## Distance to the site's neighbours and change in volume per atom of niobium-doped crystals

This table summarises the distance to the site's neighbours and change in volume per atom of 14 niobium-doped crystals. The values are not measured but were calculated with PET-OMat-S+D3(BJ) in UPET 0.3.1.

```
crystal    crystal structure                                                                defect  mean distance to neighbours (Å)  change in volume (%)
WMoSe2S2                P3m1                                            Nb-doped, cell of 48 atoms                            2.508                   0.3
SnSiO4                  Cmmm                                            Nb-doped, cell of 24 atoms                            2.035                  −0.1
WTeSe                  P-6m2                                            Nb-doped, cell of 24 atoms                            2.746                   0.4
W3MoS8                  Pmm2                                            Nb-doped, cell of 24 atoms                            2.447                   0.7
Si3N4                 P6_3/m                                            Nb-doped, cell of 42 atoms                            1.953                   2.4
MoS2                P6_3/mmc  Nb-doped, +1.5% biaxial strain in the (0001) plane, cell of 24 atoms                            2.449                  −0.4
ZrHf3O8                 Amm2                                            Nb-doped, cell of 24 atoms                            2.021                  −1.0
ZrTi3O8                 C222                                            Nb-doped, cell of 36 atoms                            2.003                   1.4
Zr3HfO8                 Pmm2                                            Nb-doped, cell of 24 atoms                            1.999                  −1.1
Ta2O5                   Pbam                                            Nb-doped, cell of 28 atoms                            1.948                   0.2
WMoTe2Se2               P3m1                                            Nb-doped, cell of 24 atoms                            2.670                   0.5
SiGeSnN4                  Cc                                            Nb-doped, cell of 28 atoms                            1.944                  −0.6
Li5TaO5                 C2/m                                            Nb-doped, cell of 66 atoms                            2.004                   0.1
HfTiCl8                   P2                                            Nb-doped, cell of 40 atoms                            2.424                  −0.1
```

The table offers no clear connection between the distance to the site's neighbours of a crystal and its change in volume per atom.